Calculated formation energy and mean nearest-neighbour distance for crystals of space group I-4m2 that contain selenium

The values of formation energy and mean nearest-neighbour distance shown here for 9 crystals of space group I-4m2 that contain selenium were obtained from calculations with PET-OMAD-S, run in UPET. The mean atomic mass is not a result of the calculations, but follows directly from the chemical formula.

```
crystal      formation energy (eV/atom)  mean atomic mass (u)  mean nearest-neighbour distance (Å)
Zn4BeSe5                        −0.6855                  66.5                                2.382
Hg5Se2S3                        −0.1904                 125.7                                2.579
InGeSbSe4                       −0.2426                  89.3                                2.690
Sc2GeTe2Se2                     −0.9887                  82.2                                2.769
GeBiSbSe4                       −0.2013                 102.8                                2.799
Zn5Se2S3                        −0.7600                  58.1                                2.358
Cd5Se2S3                        −0.6024                  81.6                                2.559
Mg5SeS4                         −1.3746                  32.9                                2.462
Zn5SeS4                         −0.7931                  53.4                                2.335
```

- The mean nearest-neighbour distance ranges from 2.335 Å for Zn5SeS4 to 2.799 Å for GeBiSbSe4.
- There is a general tendency for a larger mean nearest-neighbour distance to go with a higher mean atomic mass.
- The comparison of Sc2GeTe2Se2 with Hg5Se2S3 runs against the tendency: the mean nearest-neighbour distance of Sc2GeTe2Se2 is larger (2.769 Å against 2.579 Å), whereas its mean atomic mass is lower (82.2 u against 125.7 u).
- A steady increase in mean nearest-neighbour distance appears in the series Zn5Se2S3 2.358 Å, Cd5Se2S3 2.559 Å, Hg5Se2S3 2.579 Å, in which only one element changes, each time to the next member of its group.